Crystals that contain cadmium: refractive index and elastic constant C44

The 7 crystals that contain cadmium in the table below are compared by their refractive index and elastic constant C44. Every entry is a calculated value, obtained with PBEsol as implemented in VASP.

```
crystal            long-wavelength refractive index  C44 (GPa)
MgGa4CdO8 (F-43m)                              2.02       93.9
MgCdGeSnO6 (R3)                                2.15       83.7
HfCdO3 (R3c)                                   2.24       82.3
MgCdSeS (R3m)                                  2.34       38.0
Be5CdTe6 (P31m)                                2.79       27.2
AlInCdSe4 (I-4)                                2.71       25.3
MgCdTe2 (I-42d)                                2.62       17.7
```

The refractive index ranges from 2.02 for MgGa4CdO8 to 2.79 for Be5CdTe6. Broadly speaking, elastic constant C44 and refractive index move in opposite directions in this table.

One departure from the rule concerns Be5CdTe6 and MgCdTe2. Although Be5CdTe6 has the higher elastic constant C44 (27.2 GPa, compared with 17.7 GPa), its refractive index of 2.79 is higher than the 2.62 of MgCdTe2. For the 3 members of the table that contain oxygen, the mean refractive index comes to 2.14. The other crystals reach a mean of 2.62.